**Crystals that contain gold: density and formation energy**

This table holds calculated values for 10 crystals that contain gold. It gives their density and formation energy. PET-MAD-S 1.6 in UPET 0.3.1 was used. The mean atomic mass comes from the formula, not from the calculations.

```
crystal,structure,density (g/cm³),mean atomic mass (u),formation energy (eV/atom)
MgAuF3,cubic perovskite,7.57,55.65,-2.40
Na2YAuCl6,Fm-3m,3.04,54.46,-1.69
K2AuAsCl6,Fm-3m,3.48,56.28,-1.23
CaAu2SiS4,I222,5.22,73.79,-0.91
InAuPd2,P4/mmm,13.03,131.16,-0.46
ZrHf3In6Au6,I-42m,13.14,156.09,-0.32
AlAuTe2,I4/mcm,7.70,119.79,-0.04
Ag3Au,P6_3/mmc,12.30,130.15,-0.04
CuAu,C2/m,14.61,130.26,0.00
AuSn3,Cu3Au type,9.60,138.28,0.19
```

Crystals with a higher density mostly have a higher mean atomic mass. CuAu is an exception. Its density is higher than that of AuSn3 (14.61 g/cm³ against 9.60 g/cm³). But its mean atomic mass is lower: 130.26 u against 138.28 u.

AuSn3 has heavier atoms, yet it is less dense than CuAu. The reason is that its atoms take up more room. The volume per atom is 23.9 Å³ for AuSn3 and 14.8 Å³ for CuAu. For MgAuF3, the density is 7.57 g/cm³ and the mean atomic mass is 55.65 u. For AlAuTe2, they are 7.70 g/cm³ and 119.79 u. So the density matches closely, but the mean atomic mass clearly differs. The density ranges from 3.04 g/cm³ for Na2YAuCl6 to 14.61 g/cm³ for CuAu.